For 8 crystals that contain oxygen, the shear modulus, bulk modulus and effective electron mass were calculated with rev-vdW-DF2, using Quantum ESPRESSO, and the results are collected in the following table. It should be kept in mind that the mean atomic mass is determined by the formula, not by the calculations.

```
crystal    structure  mean atomic mass (u)  shear modulus (GPa)  bulk modulus (GPa)  electron mass (mₑ)
Si3SnO6           R3                  29.9                   26                  53                1.41
PdO2       CdI2 type                  46.1                   47                  74                0.72
AlBCO           P3m1                  16.5                   64                  99                0.51
MgH2O2         P-3m1                  11.7                   40                  52                0.43
PbO           P4/nmm                 111.6                   12                  28                0.33
CdH2O2         P-3m1                  29.3                   23                  46                0.31
BaSrTl4O4       P2/m                 110.6                   17                  35                0.27
Cd3H4O5        P-3m1                  35.1                   18                  49                0.24
```

As a rule, though with some exceptions, the crystals with a higher shear modulus are also those with a higher bulk modulus. MgH2O2 departs from this tendency. Its shear modulus is higher than that of Si3SnO6 (40 GPa against 26 GPa), yet its bulk modulus is lower (52 GPa against 53 GPa). Of the crystals listed, AlBCO has the highest shear modulus, at 64 GPa, and PbO the lowest shear modulus, at 12 GPa.